For 10 films with (010) faces, the ionisation energy and electron affinity shown below come from calculations with r2SCAN, run in VASP. These values rest on structures that had already been relaxed with a different method, PBE.

| crystal | crystal structure | film | ionisation energy (eV) | electron affinity (eV) |
|---|---|---|---|---|
| SiGeO4(010) | Cmmm | 12.4 Å | 8.174 | 5.6 |
| TiO2(010) | Pbca | 9.3 Å | 8.291 | 5.3 |
| PdSe2(010) | Pa-3 | 6.3 Å | 5.319 | 5.2 |
| AlGaInP3(010) | Imm2 | 6.0 Å | 5.561 | 4.8 |
| MoGe2(010) | Pnma | 3.5 Å | 4.543 | 4.5 |
| Ta2O5(010) | Pmmn | 19.7 Å | 5.885 | 4.4 |
| Al2O3(010) | Pnnm | 14.6 Å | 7.827 | 4.1 |
| Ga3In2P5(010) | Cm | 8.0 Å | 5.545 | 4.0 |
| Na2Te(010) | Pnma | 9.6 Å | 4.400 | 2.2 |
| HfO2(010) | P2_1/c | 7.8 Å | 3.918 | 1.6 |

Looking at ionisation energy alone, TiO2(010) leads with 8.291 eV, and HfO2(010) trails with 3.918 eV. Where the ionisation energy is higher, the electron affinity is mostly larger too. Not every pair fits. With an ionisation energy of 7.827 eV, Al2O3(010) is ahead of PdSe2(010) at 5.319 eV, but its electron affinity of 4.1 eV is smaller than the 5.2 eV of PdSe2(010). The 5 crystals that contain oxygen have a mean ionisation energy of 6.819 eV, the others one of 5.074 eV.